For 17 crystals that contain rubidium, the volume per atom and density were calculated with PET-MAD-S 1.6, using UPET. The results are collected in the table that follows.

```
crystal            structure  volume per atom (Å³)  density (g/cm³)
RbLiGe2                 Imm2                41.285             2.39
Rb2NaSbCl6             Fm-3m                30.397             2.89
RbCaAs                P4/nmm                34.979             3.17
RbLaS2                  R-3m                30.652             3.91
Rb2CdI2Cl2            I4/mmm                36.271             3.98
Rb2CdI4               I4/mmm                45.869             4.09
Rb3CuO2               P2_1/c                23.536             4.14
RbTe2Se6                R-3m                34.889             4.31
Rb2Pd3S4                Fddd                24.987             4.57
Rb2MgZnF6             P4/mmm                13.590             4.58
RbZnF3      cubic perovskite                13.822             4.99
Rb2PtF6                Fm-3m                17.418             5.08
RbLuF4                  R-3m                16.314             5.71
RbLaZr2O6               Amm2                14.365             5.81
RbHf2GaO6             P4/mmm                14.533             6.95
RbAu               CsCl type                33.691             6.96
RbOs2O6                Fd-3m                14.337             7.23
```

A larger volume per atom usually goes along with a lower density, although the pattern is not strict. One departure from the rule concerns RbAu and Rb2MgZnF6. Although RbAu has the larger volume per atom (33.691 Å³, compared with 13.590 Å³), its density of 6.96 g/cm³ is higher than the 4.58 g/cm³ of Rb2MgZnF6. Density is the mean atomic mass divided by the volume per atom. For RbAu the mean atomic mass is 141.2 u, while for Rb2MgZnF6 it is 37.5 u, and this difference more than compensates for the larger volume per atom of RbAu, making it the denser crystal.